# Results for crystals that contain sulfur: entropy at 298 K, minimum optical phonon frequency and shear modulus

The table below lists the entropy at 298 K, minimum optical phonon frequency and shear modulus of 11 crystals that contain sulfur, all calculated with PET-OMAD-S in UPET.

| crystal | entropy at 298 K (J/(K·mol of atoms)) | min. optical phonon at Γ (cm⁻¹) | shear modulus (GPa) |
|---|---|---|---|
| Mg2TeS (P3m1) | 33.8 | 55 | 11.2 |
| HfTeS (F-43m) | 38.5 | 45 | 15.8 |
| SiS2 (Cc) | 24.8 | 56 | 17.5 |
| ZnAg2SnS4 (I-42m) | 36.3 | 51 | 19.6 |
| ZnCdSeS (R3m) | 36.6 | 47 | 21.9 |
| ZnHgS2 (R3m) | 36.6 | 40 | 22.6 |
| Cu2ZnSnS4 (I-42m) | 32.1 | 73 | 27.8 |
| BaAgSF (P4/nmm) | 38.3 | 47 | 27.9 |
| MgSiS3 (R-3) | 22.4 | 150 | 44.2 |
| NiS (R3m) | 25.3 | 160 | 62.6 |
| BeS (wurtzite) | 15.3 | 154 | 63.6 |

- HfTeS comes out with the highest entropy at 298 K, at 38.5 J/(K·mol of atoms), while BeS has the lowest entropy at 298 K, at 15.3 J/(K·mol of atoms).
- On the whole, the entropy at 298 K and the minimum optical phonon frequency move in opposite directions: a higher entropy at 298 K tends to come with a lower minimum optical phonon frequency.
- NiS and MgSiS3 go the other way. Although the entropy at 298 K of NiS (25.3 J/(K·mol of atoms)) is higher than that of MgSiS3 (22.4 J/(K·mol of atoms)), the minimum optical phonon frequency of NiS (160 cm⁻¹) is higher than that of MgSiS3 (150 cm⁻¹).